## Computed volume per atom and density for crystals that contain vanadium

Using PBEsol as implemented in the unnamed plane-wave code, we obtain the volume per atom and density of 20 crystals that contain vanadium, shown in the table.

```
crystal             volume per atom (Å³)  density (g/cm³)
VPt3 (I4/mmm)                       14.4             18.3
Hf3VN4 (Cmmm)                       10.8             12.3
Nb2VRe (P2/m)                       15.5             11.3
Nb5V4W (P4/mmm)                     15.6              9.1
V4Fe4BiSb3 (P-43m)                  15.9              8.7
V3Ga2WC2 (P3m1)                     12.0              8.7
VMo2N3 (Cmc2_1)                      9.4              8.4
Nb2VNi (Ama2)                       14.7              8.3
SrVPb2 (I4/mmm)                     27.9              8.2
VMoN2 (P312)                         9.1              8.0
TiNbVN3 (I4mm)                       9.5              6.8
Ta2NbVO10 (Pmm2)                    11.9              6.6
Hf2TiVO8 (C222)                     12.4              6.5
V8Co3Ni (Pm-3m)                     13.8              6.5
ScVCd (I4mm)                        18.0              6.4
Sc2TaVO8 (I-4)                      10.5              5.9
VCu3O4 (I-42m)                      11.3              5.6
TiVO3 (R3c)                          9.8              5.0
Sr2VInS6 (Pmm2)                     23.9              3.7
NbVO4 (Imm2)                        17.5              3.3
```

SrVPb2 has the largest volume per atom in the table (27.9 Å³), and VMoN2 has the smallest volume per atom (9.1 Å³). No consistent trend links the volume per atom to the density among the crystals listed. The density equals the mean atomic mass divided by the volume per atom. With the mass in u and the volume in Å³, multiplying by 1.6605 gives the density in g/cm³. Crystals that contain nitrogen, 4 in number, reach a mean volume per atom of 9.7 Å³, while the others reach 15.3 Å³.